# Computed density, volume per atom and effective hole mass for a set of crystals that contain nitrogen

For 12 crystals that contain nitrogen, the density, volume per atom and effective hole mass were calculated with revTPSS. The program used was VASP. The table below shows the results.

| crystal | structure | density (g/cm³) | volume per atom (Å³) | hole mass (mₑ) |
|---|---|---|---|---|
| AlN | NiAs type | 4.00 | 8.516 | 0.637 |
| Al2GaBN4 | I-42m | 4.19 | 9.428 | 0.581 |
| AlN | zinc blende | 3.23 | 10.530 | 0.636 |
| GaAl3N4 | P-43m | 3.99 | 10.765 | 0.992 |
| TaNbN2 | C2 | 11.48 | 10.920 | 0.171 |
| Sc2GaN3 | I4/mmm | 5.09 | 10.958 | 0.337 |
| YSc4In3N8 | Pm | 6.08 | 12.378 | 0.587 |
| ScAlN2 | P-4m2 | 3.31 | 12.539 | 1.904 |
| ZrCdN2 | R-3m | 7.44 | 12.928 | 0.610 |
| InAlN2 | R3m | 5.39 | 13.091 | 0.234 |
| Sc3GaN4 | P-43m | 3.89 | 13.895 | 2.469 |
| Y2ScAlN4 | P-42m | 4.18 | 15.197 | 1.335 |

The effective hole mass is largest for Sc3GaN4, at 2.469 mₑ, and smallest for TaNbN2, at 0.171 mₑ. In general, the density is lower where the effective hole mass is larger, although there are exceptions.

ZrCdN2 and Sc2GaN3 do not follow this tendency. ZrCdN2 has the larger effective hole mass (0.610 mₑ against 0.337 mₑ), but its density is higher (7.44 g/cm³ against 5.09 g/cm³). The mean effective hole mass is 1.326 mₑ for the 5 crystals that contain scandium and 0.552 mₑ for the crystals that do not.